Computed work function, surface energy and density of states near the Fermi level for films that contain carbon

The work function, surface energy and density of states near the Fermi level in this table came from PBE calculations run in VASP 6.6.1, one for each of the 17 films that contain carbon.

```
crystal,crystal structure,film,work function (eV),surface energy (J/m²),DOS within 0.2 eV of the Fermi level (states/eV per atom)
Hf3CN2(001),I4/mmm,20.7 Å,2.329,1.246,0.23
HfTiCN(11-20),R3m,9.5 Å,3.302,3.089,0.41
HfWC(11-20),P3m1,7.8 Å,3.490,2.929,0.71
ZrHfCN(11-20),P3m1,9.6 Å,3.492,2.733,0.44
Mo2C(001),Pbcn,7.8 Å,3.661,3.173,0.78
TaNbWC3(010),Imm2,4.4 Å,3.673,1.417,0.49
Ta2Nb4C3(100),C2/m,8.1 Å,3.677,3.450,0.95
Hf2TiWC4(010),C2/m,6.4 Å,3.678,3.119,0.41
Ta2VC3(110),I4/mmm,8.8 Å,3.753,1.432,0.48
Zr3Ti2C5(010),C2/m,6.9 Å,3.972,1.532,0.21
TiTa4WC6(010),C2/m,4.7 Å,4.205,3.431,0.67
Ta2WCN2(010),Amm2,13.8 Å,4.428,3.185,0.44
Ta6CN5(010),Amm2,4.6 Å,4.430,3.225,1.03
Ta3CN2(010),Ama2,9.1 Å,4.619,3.366,0.48
Hf5C2N3(100),R-3m,11.1 Å,4.745,3.381,0.31
Re2C(10-10),P6_3/mmc,7.4 Å,5.021,3.523,0.60
LiC6(10-10),P6/mmm,11.2 Å,5.500,3.667,0.28
```

Looking down the work function column, LiC6(10-10) came out on top with 5.500 eV, while Hf3CN2(001) was at the other end with 2.329 eV. On the whole, surface energy and work function moved together here. Where the surface energy was higher, the work function was mostly larger. Mo2C(001) and Zr3Ti2C5(010) were among the cases that broke the trend. With 3.173 J/m², Mo2C(001) had a surface energy that was higher than the 1.532 J/m² of Zr3Ti2C5(010), and still its work function of 3.661 eV was smaller than the 3.972 eV of Zr3Ti2C5(010). Another case like that was Ta2Nb4C3(100) versus Ta2WCN2(010). The surface energy of Ta2Nb4C3(100) came out at 3.450 J/m² and that of Ta2WCN2(010) at 3.185 J/m², so Ta2Nb4C3(100) was ahead there, but the work function of Ta2Nb4C3(100) was smaller at 3.677 eV, compared with 4.428 eV for Ta2WCN2(010). When we split the table, the 6 crystals that contain hafnium averaged a work function of 3.506 eV and the rest one of 4.267 eV.